## Computed maximum atomic spin moment, work function and surface energy for films that contain calcium

The table covers 8 films that contain calcium. Their maximum atomic spin moment, work function and surface energy were obtained from calculations with PBE in VASP 6.6.1.

| crystal | crystal structure | film | max. spin moment of an atom (μB) | work function (eV) | surface energy (J/m²) |
|---|---|---|---|---|---|
| CaMn5S6(100) | C2/m | 16.6 Å | 4.3 | 4.52 | 0.8 |
| CaCo2P2(100) | I4/mmm | 7.7 Å | 0.0 | 4.09 | 1.2 |
| CaMn2Pb2(100) | I4/mmm | 4.5 Å | 3.9 | 3.89 | 0.6 |
| CaCo2As2(100) | I4/mmm | 8.0 Å | 0.0 | 4.23 | 1.0 |
| CaMnBi2(100) | P4/nmm | 6.8 Å | 3.1 | 3.67 | 0.6 |
| CaMnSi(100) | P4/nmm | 5.9 Å | 2.4 | 3.16 | 1.2 |
| CaEu(11-20) | WC type | 9.7 Å | 6.8 | 2.68 | 0.5 |
| CaTiBePb2(100) | P4/nmm | 6.7 Å | 0.6 | 3.76 | 0.6 |

Across the table, the surface energy largely falls as the maximum atomic spin moment rises. Compare CaMn5S6(100) and CaMnBi2(100): maximum atomic spin moment 4.3 μB and 3.1 μB, surface energy 0.8 J/m² and 0.6 J/m². Despite the larger maximum atomic spin moment, CaMn5S6(100) has the higher surface energy.